Here are 9 crystals of space group R-3m. The columns show density, elastic constant C44 and elastic constant C11. These are calculated values. The method is PET-OMat-S, and the program is UPET 0.3.1. The mean atomic mass comes straight from the chemical formula. It is not part of the calculations.

```
crystal     density (g/cm³)  mean atomic mass (u)  C44 (GPa)  C11 (GPa)
Ta7Ni6                14.26                 124.5       78.3      327.5
Hf2PN                 11.36                 100.5      140.3      310.2
In2FeCu4W             10.18                  90.4       23.6      201.2
Al2Cu3Ru3              8.67                  68.5       39.9      289.3
Be2GaCo4Ge             7.92                  49.5       88.9      344.3
MnNiTe2                7.35                  92.2       39.3       92.4
ZnSnSe2                6.05                  85.5       19.2       75.3
Sc4Te3                 5.11                  80.4       40.5       90.7
ZnCN2                  3.97                  26.4       13.3      126.1
```

The top value of the elastic constant C44 belongs to Hf2PN: 140.3 GPa. The bottom value belongs to ZnCN2: 13.3 GPa. The elastic constant C44 tends to follow the elastic constant C11. Crystals whose elastic constant C11 is higher mostly have an elastic constant C44 that is higher. An exception is In2FeCu4W compared with Sc4Te3. Its elastic constant C11 is higher: 201.2 GPa versus 90.7 GPa. Its elastic constant C44 is lower: 23.6 GPa versus 40.5 GPa.